## Point defects in crystals that contain niobium: defect formation energy and outward shift of the neighbours

UPET was used to calculate defect formation energy and outward shift of the neighbours at the PET-OMat-S level for 10 point defects in crystals that contain niobium, and the table reports the values obtained.

\begin{tabular}{lrrrr}
\hline
crystal & crystal structure & defect & defect formation energy (eV) & mean outward shift of neighbours (Å) \\
\hline
Ta3NbSi4C8 & I-4m2 & Si-on-Ta antisite (site 2 of 2), cell of 32 atoms & -0.729 & -0.15 \\
NbSe2 & – & Se-on-Nb antisite, sheet, cell of 36 atoms & 0.934 & -0.06 \\
NbCuPd6 & P4/mmm & Cu-on-Pd antisite (next to 4 Cu and 8 Pd), cell of 32 atoms & 0.091 & -0.02 \\
Nb3Rh & Pm-3n & Rh-on-Nb antisite, cell of 32 atoms & -0.433 & -0.02 \\
Nb4WMo5 & P4/mmm & Mo vacancy (site 1 of 3), cell of 39 atoms & 2.779 & -0.02 \\
ZrTiNbN3 & I4mm & Nb-on-Zr antisite, cell of 30 atoms & 1.643 & 0.00 \\
TaNbCo4 & F-43m & Ta-on-Co antisite, cell of 24 atoms & 0.744 & 0.05 \\
HfTaNbC3 & Imm2 & Nb vacancy, cell of 29 atoms & 4.803 & 0.06 \\
NbW2CN2 & P3m1 & W vacancy (next to 3 C and 3 N), cell of 23 atoms & 2.785 & 0.08 \\
Nb2AsC & P6\_3/mmc & As-on-C antisite, cell of 32 atoms & 2.284 & 0.23 \\
\hline
\end{tabular}

The largest outward shift of the neighbours in the table belongs to the As-on-C antisite in Nb2AsC (0.23 Å), the smallest to the Si-on-Ta antisite in Ta3NbSi4C8 (-0.15 Å). In general, where the outward shift of the neighbours is larger, the defect formation energy is higher too. Compare the Ta-on-Co antisite in TaNbCo4 (outward shift of the neighbours 0.05 Å, defect formation energy 0.744 eV) with the Mo vacancy in Nb4WMo5 (outward shift of the neighbours -0.02 Å, defect formation energy 2.779 eV). Here the crystal with the larger outward shift of the neighbours has the lower defect formation energy. The comparison of the Cu-on-Pd antisite in NbCuPd6 with the Se-on-Nb antisite in NbSe2 gives a further deviation. Although the outward shift of the neighbours of the Cu-on-Pd antisite in NbCuPd6 is larger (-0.02 Å against -0.06 Å), the defect formation energy of the Cu-on-Pd antisite in NbCuPd6 is lower (0.091 eV against 0.934 eV). Conditions: neutral defects. Reference for exchanged atoms: the pure elements.